For 7 crystals that contain cadmium, we collect here the volume per atom and effective hole mass as obtained from PBEsol calculations carried out in GPAW. The mean atomic mass listed in the table follows from the formula alone and was not computed.

```
crystal,volume per atom (Å³),hole mass (mₑ),mean atomic mass (u)
ZrCdO3 (R3c),12.772,2.26,50.33
MgCdSi2As2P2 (P-4),22.136,0.27,50.58
BeCd3SeS3 (P3m1),22.721,0.40,65.17
CdS (P6_3mc),24.611,0.29,72.23
Zn2Cd4Se3S3 (P3m1),24.380,0.27,76.12
Zn2Cd2Se3S (Fmm2),24.181,0.20,78.07
Cd3TeSeS (Imm2),28.631,0.15,95.98
```

A higher mean atomic mass generally goes along with a larger volume per atom in this set. An example of an exception is provided by Zn2Cd2Se3S and CdS. The mean atomic mass is higher for Zn2Cd2Se3S (78.07 u) than for CdS (72.23 u), but the volume per atom is smaller for Zn2Cd2Se3S, at 24.181 Å³ against 24.611 Å³. With mean atomic masses of 50.33 u and 50.58 u, ZrCdO3 and MgCdSi2As2P2 are almost alike in this respect, but their volumes per atom, 12.772 Å³ and 22.136 Å³, are clearly apart. At one end of the range stands Cd3TeSeS, with a volume per atom of 28.631 Å³, and at the other ZrCdO3, with 12.772 Å³.